The table below collects the density and mean nearest-neighbour distance for 13 crystals that contain tellurium. Every value comes from a SevenNet-l3i5 calculation carried out in SevenNet 0.13.0.

<table>
<tr><th>crystal</th><th>structure</th><th>density (g/cm³)</th><th>mean nearest-neighbour distance (Å)</th></tr>
<tr><td>TlAgTe</td><td>Pnma</td><td>8.3</td><td>3.019</td></tr>
<tr><td>Zr6FeTe2</td><td>P-62m</td><td>7.4</td><td>2.821</td></tr>
<tr><td>Sb2Te3</td><td>Immm</td><td>6.4</td><td>3.081</td></tr>
<tr><td>GeSnTe2</td><td>Pmmm</td><td>6.1</td><td>3.109</td></tr>
<tr><td>Sr2PtTeO6</td><td>C2/m</td><td>6.0</td><td>2.063</td></tr>
<tr><td>CdCu2GeTe4</td><td>I-42m</td><td>5.8</td><td>2.638</td></tr>
<tr><td>WMo2TeO12</td><td>P4</td><td>5.2</td><td>1.883</td></tr>
<tr><td>K2BiSbTe4</td><td>C2/m</td><td>5.1</td><td>3.243</td></tr>
<tr><td>MgZn4Te5</td><td>R3m</td><td>5.0</td><td>2.692</td></tr>
<tr><td>RbNdTe2</td><td>R-3m</td><td>5.0</td><td>3.333</td></tr>
<tr><td>AlAgTeS</td><td>I2_12_12_1</td><td>4.6</td><td>2.476</td></tr>
<tr><td>Mg3Zn2CdTe6</td><td>Pm</td><td>4.5</td><td>2.755</td></tr>
<tr><td>Rb2MnTe2</td><td>Ibam</td><td>3.9</td><td>3.156</td></tr>
</table>

The density ranges from 3.9 g/cm³ for Rb2MnTe2 up to 8.3 g/cm³ for TlAgTe. No clear trend connects the mean nearest-neighbour distance with the density here. With mean nearest-neighbour distances of 3.109 Å and 3.156 Å, GeSnTe2 and Rb2MnTe2 are almost alike in this respect, yet their densities differ clearly, at 6.1 g/cm³ and 3.9 g/cm³.